Table of density and volume per atom: crystals that contain oxygen

Here we compare 7 crystals that contain oxygen by their density and volume per atom. The values are not measured but calculated, with SevenNet-l3i5 in SevenNet.

```json
[
  {"crystal": "Sc2Zr2O7", "structure": "Fd-3m", "density (g/cm³)": 4.662, "volume per atom (Å³)": 12.444},
  {"crystal": "Y2TaNbO8", "structure": "P2", "density (g/cm³)": 6.331, "volume per atom (Å³)": 12.670},
  {"crystal": "BaSr3Nb2Al2O12", "structure": "I4mm", "density (g/cm³)": 5.429, "volume per atom (Å³)": 12.723},
  {"crystal": "BaSr2Sn3O9", "structure": "P4/mmm", "density (g/cm³)": 6.353, "volume per atom (Å³)": 14.160},
  {"crystal": "Y2VGaO7", "structure": "Cm", "density (g/cm³)": 4.146, "volume per atom (Å³)": 14.947},
  {"crystal": "In2Pb3O5F2", "structure": "I4/mmm", "density (g/cm³)": 8.147, "volume per atom (Å³)": 16.462},
  {"crystal": "HfSi3O8", "structure": "R3m", "density (g/cm³)": 2.698, "volume per atom (Å³)": 20.039}
]
```

The highest density in the table belongs to In2Pb3O5F2, at 8.147 g/cm³, and the lowest to HfSi3O8, at 2.698 g/cm³. There is no obvious connection here between density and volume per atom. To obtain the density, divide the mean atomic mass in u by the volume per atom in Å³, then multiply by 1.6605 to convert to g/cm³.